Here you will find calculated values of the formation energy, minimum optical phonon frequency and density for 9 crystals that contain boron. The calculations were done with WC in GPAW 26.7.0. The mean atomic mass depends only on the formula and is listed for reference, not as a calculated result.

| crystal | structure | formation energy (eV/atom) | min. optical phonon at Γ (cm⁻¹) | density (g/cm³) | mean atomic mass (u) |
|---|---|---|---|---|---|
| AlGaB2As4 | P-42m | −0.001 | 102.5 | 4.82 | 52.3 |
| AlB2AsP2 | I-4m2 | −0.182 | 143.3 | 3.42 | 30.9 |
| AlGaB2P4 | P-42m | −0.226 | 145.8 | 3.20 | 30.3 |
| GaBP2 | P-4m2 | −0.184 | 159.2 | 3.76 | 35.6 |
| LaB6 | Pm-3m | −0.563 | 187.2 | 4.80 | 29.1 |
| BP | wurtzite | −0.436 | 210.9 | 3.00 | 20.9 |
| GaBN2 | R3m | −0.475 | 252.2 | 5.10 | 27.1 |
| TaB2 | P6/mmm | −0.689 | 409.2 | 12.35 | 67.5 |
| VB2 | P6/mmm | −0.763 | 477.3 | 5.19 | 24.2 |

As a general tendency, the minimum optical phonon frequency is lower where the formation energy is higher. Not every pair follows the trend. GaBP2, whose formation energy is higher than that of AlGaB2P4 (−0.184 eV/atom versus −0.226 eV/atom), has a minimum optical phonon frequency of 159.2 cm⁻¹, which is higher than the 145.8 cm⁻¹ found for AlGaB2P4. The minimum optical phonon frequency ranges from 102.5 cm⁻¹ for AlGaB2As4 to 477.3 cm⁻¹ for VB2. If the table is split into the 3 crystals that contain aluminium and the rest, the mean minimum optical phonon frequency is 130.5 cm⁻¹ for the first group and 282.7 cm⁻¹ for the second. The calculations say nothing about whether all of these crystals can be made, and a few of them exist only on paper.